### Crystals of two elements: minimum direct gap and volume per atom

The minimum direct gap and volume per atom of 14 crystals of two elements were calculated with the unnamed plane-wave code at the r2SCAN+D4 level and are collected in the table. Note on the columns: the mean atomic mass is taken from the formula, not calculated.

| crystal | mean atomic mass (u) | minimum direct gap (eV) | volume per atom (Å³) |
|---|---|---|---|
| CaI2 (Pnnm) | 98.0 | 3.9 | 40.947 |
| CdTe (R3m) | 120.0 | 1.2 | 34.822 |
| MgTe (R3m) | 76.0 | 3.2 | 33.433 |
| HgTe (P3_221) | 164.1 | 1.0 | 31.471 |
| GaSb (zinc blende) | 95.7 | 0.5 | 28.438 |
| ZnTe (R3m) | 96.5 | 1.9 | 28.225 |
| SiSe2 (C222_1) | 62.0 | 2.3 | 28.026 |
| AuBr (P4_2/ncm) | 138.4 | 1.9 | 27.904 |
| As2Se3 (C2/m) | 77.4 | 0.8 | 24.332 |
| GaP (wurtzite) | 50.3 | 1.8 | 20.015 |
| In2O3 (Ia-3) | 55.5 | 1.7 | 13.015 |
| In2O3 (R-3c) | 55.5 | 1.9 | 12.664 |
| Ga2O3 (C2/m) | 37.5 | 3.1 | 10.409 |
| MgO (rock salt) | 20.2 | 5.8 | 9.219 |

Crystals with a higher mean atomic mass tend to have a larger volume per atom as well. The tendency does not hold for AuBr against MgTe: the mean atomic mass is higher for AuBr (138.4 u against 76.0 u), whereas its volume per atom is smaller (27.904 Å³ against 33.433 Å³).

For CaI2 and ZnTe the mean atomic mass is almost equal (98.0 u, 96.5 u), whereas the volume per atom is 40.947 Å³ for one and 28.225 Å³ for the other. Averaged over the 4 crystals that contain oxygen, the volume per atom is 11.327 Å³. For the others it is 29.761 Å³.